Band gaps for a set of crystals that contain nitrogen

This table gathers calculated values of band gaps for 10 crystals that contain nitrogen. The calculations used HSE06@PBE and were run in GPAW. We used structures previously relaxed at the PBE+D3(BJ) level. The mean atomic mass comes from the formula alone and needs no calculation. Whether each of these crystals can actually be made is not settled by such calculations, and some are known only on paper.

```json
[
  {"crystal": "AlB5PN5", "structure": "Amm2", "band gap (eV)": 1.500, "mean atomic mass (u)": 15},
  {"crystal": "Al2B4PN5", "structure": "Amm2", "band gap (eV)": 1.730, "mean atomic mass (u)": 17},
  {"crystal": "InB7N8", "structure": "Cmm2", "band gap (eV)": 3.876, "mean atomic mass (u)": 19},
  {"crystal": "MgSiN2", "structure": "R3m", "band gap (eV)": 3.014, "mean atomic mass (u)": 20},
  {"crystal": "Al2B4AsN5", "structure": "Amm2", "band gap (eV)": 1.411, "mean atomic mass (u)": 20},
  {"crystal": "Al3InB4N8", "structure": "Pmm2", "band gap (eV)": 1.748, "mean atomic mass (u)": 22},
  {"crystal": "Al2B4SbN5", "structure": "Amm2", "band gap (eV)": 1.320, "mean atomic mass (u)": 24},
  {"crystal": "GaN", "structure": "P6_3mc", "band gap (eV)": 2.352, "mean atomic mass (u)": 42},
  {"crystal": "LiInNCl", "structure": "R3m", "band gap (eV)": 1.999, "mean atomic mass (u)": 43},
  {"crystal": "NbAlBr2N2", "structure": "Pm", "band gap (eV)": 2.313, "mean atomic mass (u)": 51}
]
```

In this set, the band gap spans 1.320 eV (Al2B4SbN5) to 3.876 eV (InB7N8). We find no clear connection between the mean atomic mass and the band gap in this set. The 6 crystals that contain aluminium have a mean band gap of 1.670 eV, compared with 2.810 eV for the rest.